Results for crystals that contain hydrogen: volume per atom and band gap

Listed below are 11 crystals that contain hydrogen together with their volume per atom and band gap, as obtained from calculations with PBEsol in Quantum ESPRESSO.

| crystal | structure | volume per atom (Å³) | band gap (eV) |
|---|---|---|---|
| La2H2C | I-4m2 | 25.1 | 0.0 |
| BaH2 | fluorite | 20.4 | 1.0 |
| Sr2HN | P-3m1 | 19.0 | 1.7 |
| Na2TeH2O | Pm | 17.6 | 1.4 |
| CsZnH3 | cubic perovskite | 13.0 | 0.0 |
| Hf2HC | R-3m | 12.0 | 0.0 |
| NaZnSiHO4 | P2_12_12_1 | 11.5 | 3.5 |
| Sr2H3NO6 | P-62m | 11.0 | 2.8 |
| NaV2HO6 | R3 | 10.8 | 2.2 |
| SiPbH8 | Amm2 | 9.2 | 0.0 |
| NbHN | Pmn2_1 | 9.2 | 0.0 |

No clear relation between band gap and volume per atom can be seen in this table. The 4 crystals that contain oxygen have a mean band gap of 2.5 eV, compared with 0.4 eV for the remaining ones.

The band gaps reported here are from PBEsol, which usually gives smaller values than measurement. The results say nothing about whether every crystal listed can be produced. Some of them are known only from calculations.